**Computed minimum direct gap, mean nearest-neighbour distance and density of crystals that contain oxygen**

This table lists the minimum direct gap, mean nearest-neighbour distance and density of 10 crystals that contain oxygen. All values were calculated with PBE in CP2K 2026.2.

| crystal | minimum direct gap (eV) | mean nearest-neighbour distance (Å) | density (g/cm³) |
|---|---|---|---|
| Li2InRhO4 (P-3m1) | 0.318 | 1.87 | 4.702 |
| LaAlO3 (P-6m2) | 1.888 | 2.11 | 4.182 |
| Sr3ZrTiO7 (I4mm) | 2.129 | 2.16 | 4.919 |
| Hf3SiO8 (Immm) | 2.751 | 1.92 | 8.411 |
| GeO2 (P4_12_12) | 3.118 | 1.77 | 3.736 |
| Ti3GeO8 (C2) | 3.492 | 1.79 | 2.107 |
| LaTaO4 (C2/m) | 4.194 | 2.00 | 6.285 |
| ZrHf3O8 (P-4m2) | 4.449 | 2.06 | 9.270 |
| NaScO2 (R-3m) | 4.717 | 2.23 | 3.440 |
| ZrSiO4 (Amm2) | 4.941 | 1.71 | 2.131 |

The minimum direct gap and the density do not follow each other in any clear way in this set.